## Computed minimum direct gaps across crystals that contain titanium

For 15 crystals that contain titanium, I calculated minimum direct gaps with LDA in VASP, and the table collects them. The crystal structures had been relaxed with PBE before these calculations. Mean atomic mass in the table comes from the formula, not from the calculations.

```
crystal,structure,minimum direct gap (eV),mean atomic mass (u)
Hf2TiGeO8,P-42m,2.75,50
Ba2TiSnO6,Fm-3m,2.69,54
Sr2ZrTiO6,I4/m,2.55,41
ZrTiPb2O6,Pmm2,2.26,65
La2Ti3ZnO10,I-4m2,2.20,40
HfTiO4,Pmmn,2.19,48
HfTi3O8,C222,2.16,38
TiSO5,Pnma,2.10,23
ZrHfTi2O8,Pmmm,1.78,41
TiO2,P4_2/mnm,1.74,27
TiO2,rutile,1.73,27
TiWO5,Pmn2_1,1.63,45
Hf2TiO6,Immm,1.54,56
TiWO5,Pmma,0.77,45
TiWO5,I4mm,0.58,45
```

Of all entries, Hf2TiGeO8 shows the largest minimum direct gap, 2.75 eV, and TiWO5 (I4mm) the smallest, 0.58 eV. No clear trend links minimum direct gap to mean atomic mass in this set. Averaged over the 3 crystals that contain tungsten, the minimum direct gap is 0.99 eV, compared with 2.14 eV for the rest.